### Table of volume per atom and density: crystals that contain fluorine

Using VASP and PBE, the volume per atom and density were calculated for 8 crystals that contain fluorine. The results are tabulated below. The mean atomic mass given in the table is derived from the composition alone.

```
crystal,structure,mean atomic mass (u),volume per atom (Å³),density (g/cm³)
BF,P4_2/mmc,14.90,7.99,3.1
AlClF2,I4/mmm,25.11,18.00,2.3
Si4F,Im-3m,26.27,16.55,2.6
MnF2,P6/mmm,30.98,11.13,4.6
Y2Si2F,I4/mmm,50.60,19.59,4.3
BaLiMnF,P4/nmm,54.55,20.32,4.5
TaSe2F,P4/mmm,89.47,25.65,5.8
Tb2PbF,P6/mmm,136.01,32.56,6.9
```

Of all entries, Tb2PbF shows the largest volume per atom (32.56 Å³). At the other end stands BF, with 7.99 Å³. A larger volume per atom usually goes with a higher mean atomic mass in this table. One departure concerns AlClF2 and MnF2. The volume per atom is 18.00 Å³ for AlClF2 and 11.13 Å³ for MnF2, while the mean atomic mass is 25.11 u and 30.98 u respectively, so the mean atomic mass of AlClF2 is lower despite the larger volume per atom.